## Calculated band gaps of crystals that contain oxygen

This table gives the band gaps for 13 crystals that contain oxygen. The values come from calculations with PBE, done in FLEUR. These calculations start from structures relaxed with PBEsol. The column with the mean atomic mass is not a computed result. It is derived from the formula.

```
crystal            structure  mean atomic mass (u)  band gap (eV)
NbMnO4                  Cmmm                  35.3          0.000
Hf4BNO2                 P2/m                  96.3          0.000
MgFe2O3               I4/mmm                  30.7          0.000
MgNbO3      cubic perovskite                  33.0          0.000
Cd2Hg2TeO3            P4/mmm                 100.2          0.000
Zr3NbO8                 R-3m                  41.2          0.000
MgZnCd2O4              P-4m2                  47.3          0.465
BeCdO2                Pmn2_1                  38.4          0.999
ZrTiSn2O6             P4/mmm                  47.3          1.162
AgNbO3      cubic perovskite                  49.8          1.463
Sr2SeO                P4/mmm                  67.6          1.971
HfSi2SnO8               Pmmm                  40.1          1.984
La2TiZnO6              Fm-3m                  48.7          2.443
```

In this table, the mean atomic mass and the band gap show no clear relation. If only the 3 crystals that contain magnesium are counted, the mean band gap is 0.155 eV. The other crystals give a mean of 1.002 eV.